Worked example with crystals of space group I-42d: minimum direct gaps

Below you will find 14 crystals of space group I-42d. Their minimum direct gaps were calculated with LDA, and FLEUR was the program used. The structures used here were relaxed beforehand with a different method, PBEsol. The mean atomic mass in the table is not a calculated result. It follows directly from the chemical formula.

```
crystal  mean atomic mass (u)  minimum direct gap (eV)
SiO2                     20.0                      5.6
LiPN2                    16.5                      4.4
SiS2                     30.7                      2.9
AgPN2                    41.7                      2.7
GeS2                     45.6                      2.4
CuPN2                    30.6                      2.1
MgZnO2                   30.4                      2.0
LiGaTe2                  83.0                      1.6
CuBS2                    34.6                      1.6
LiInTe2                  94.2                      1.4
MgSiP2                   28.6                      1.1
MgSiAs2                  50.6                      1.1
MgSiSb2                  74.0                      0.9
ZnCdTe2                 108.2                      0.8
```

Among these crystals, SiO2 has the largest minimum direct gap (5.6 eV). The smallest value, 0.8 eV, is found for ZnCdTe2. Next, compare minimum direct gap and mean atomic mass. In this table, a larger minimum direct gap usually goes along with a lower mean atomic mass.

Not every pair follows it. Compare GeS2 and MgSiP2: the minimum direct gap of GeS2 is 2.4 eV, that of MgSiP2 is 1.1 eV, but for the mean atomic mass we find 45.6 u for GeS2 and 28.6 u for MgSiP2, so the mean atomic mass of GeS2 is higher. Of the crystals listed, 4 contain magnesium. Their mean minimum direct gap is 1.3 eV, while the others have a mean of 2.5 eV.